Crystals of space group R-3: minimum direct gaps

The minimum direct gaps below were calculated for 10 crystals of space group R-3 with PBEsol, using GPAW. Relaxation of the structures was done earlier with r2SCAN, not with the method used here. The mean atomic mass is not a calculated result but follows from the formula.

| crystal | mean atomic mass (u) | minimum direct gap (eV) |
|---|---|---|
| SrSnB2O6 | 32.4 | 4.245 |
| CaSnB2O6 | 27.6 | 4.180 |
| ZnCdC2O6 | 29.8 | 4.006 |
| BaSnB2O6 | 37.4 | 3.963 |
| MgSnB2O6 | 26.1 | 3.834 |
| ScInO3 | 41.6 | 3.328 |
| NbGaF6 | 34.6 | 3.216 |
| In6WO12 | 56.0 | 2.049 |
| NbGaCl6 | 46.9 | 1.259 |
| TeSeO6 | 37.8 | 1.132 |

In most cases, a crystal with a higher mean atomic mass has a smaller minimum direct gap. Compare SrSnB2O6 and MgSnB2O6: the mean atomic mass of SrSnB2O6 is higher (32.4 u against 26.1 u), but its minimum direct gap is larger (4.245 eV against 3.834 eV). Down the group, the minimum direct gap goes up at some steps and down at others: MgSnB2O6 3.834 eV, CaSnB2O6 4.180 eV, SrSnB2O6 4.245 eV, BaSnB2O6 3.963 eV. Of all entries, SrSnB2O6 has the largest minimum direct gap (4.245 eV) and TeSeO6 the smallest minimum direct gap (1.132 eV). BaSnB2O6 and TeSeO6 have nearly the same mean atomic mass (37.4 u and 37.8 u) but clearly different minimum direct gap: 3.963 eV against 1.132 eV.